## Computed lattice parameter a and density of selected crystals of space group P4/mmm that contain hydrogen

For 12 crystals of space group P4/mmm that contain hydrogen, the lattice parameter a and density given here were calculated with PET-OMat-S, using UPET 0.3.1. The column for mean atomic mass needs no calculation, since it follows from the chemical formula.

```
crystal,a (Å),density (g/cm³),mean atomic mass (u)
SrLi2CdH6,3.67,3.7,22.0
SrCaLi2H6,3.71,2.4,14.8
TiH2O,3.69,2.2,16.5
K2FeAuH6,3.63,4.5,33.7
K2LiFeH6,3.66,2.0,14.7
K2FeCuH6,3.51,3.0,20.4
Na4H3F,3.38,1.7,14.2
K2FeAgH6,3.66,3.3,24.8
Mg2InTlH6,4.02,4.8,37.4
BaSrH4,4.32,3.3,38.2
BaSrLi2H6,3.91,3.4,24.5
SrMgH4,3.73,2.6,19.3
```

As a rule, though with some exceptions, the crystals with the higher densities also have the higher mean atomic masses. Not every pair follows the pattern. For SrLi2CdH6 and BaSrH4, the densities are 3.7 g/cm³ and 3.3 g/cm³, so SrLi2CdH6 has the higher density, yet the mean atomic masses are 22.0 u and 38.2 u, and the mean atomic mass of SrLi2CdH6 is the lower one.

Although its atoms are heavier, BaSrH4 is the less dense of the two because they take up more room, 19.08 Å³ per atom against 9.86 Å³ for SrLi2CdH6. Density is the mean atomic mass divided by the volume per atom, so the larger volume accounts for the result. For K2FeCuH6 3.0 g/cm³, K2FeAgH6 3.3 g/cm³, K2FeAuH6 4.5 g/cm³, where a single element moves down its group, the density rises from each crystal to the next. Of all entries, Na4H3F has the lowest density at 1.7 g/cm³, and Mg2InTlH6 the highest at 4.8 g/cm³.

The calculations say nothing about whether all of these crystals can be made. A number of them are known only in theory.